The following table gives calculated values of density, formation energy and mean nearest-neighbour distance for 9 crystals of space group Imm2. All calculations used SevenNet-0 and were run in SevenNet.

| crystal | density (g/cm³) | formation energy (eV/atom) | mean nearest-neighbour distance (Å) |
|---|---|---|---|
| TiIn3 | 7.3 | -0.081 | 2.97 |
| Al4BSbAs4 | 4.0 | -0.261 | 2.34 |
| Hf2TaNb2N5 | 11.6 | -1.297 | 2.20 |
| Sc2Al2InN5 | 5.1 | -1.116 | 2.13 |
| KYCuO3 | 4.8 | -1.888 | 2.09 |
| LiAuPdO2 | 9.1 | -0.626 | 2.06 |
| CaTi2PbO6 | 6.0 | -2.739 | 2.03 |
| SrTi2PbO6 | 6.4 | -2.761 | 2.03 |
| ZrTi2SnO8 | 5.1 | -2.757 | 1.99 |

The largest mean nearest-neighbour distance in the table belongs to TiIn3, with 2.97 Å. The smallest belongs to ZrTi2SnO8, with 1.99 Å. Crystals with a higher formation energy tend to have a larger mean nearest-neighbour distance as well. The trend does not hold for every pair. LiAuPdO2 has the higher formation energy (-0.626 eV/atom against -1.297 eV/atom), yet its mean nearest-neighbour distance is smaller than that of Hf2TaNb2N5 (2.06 Å against 2.20 Å).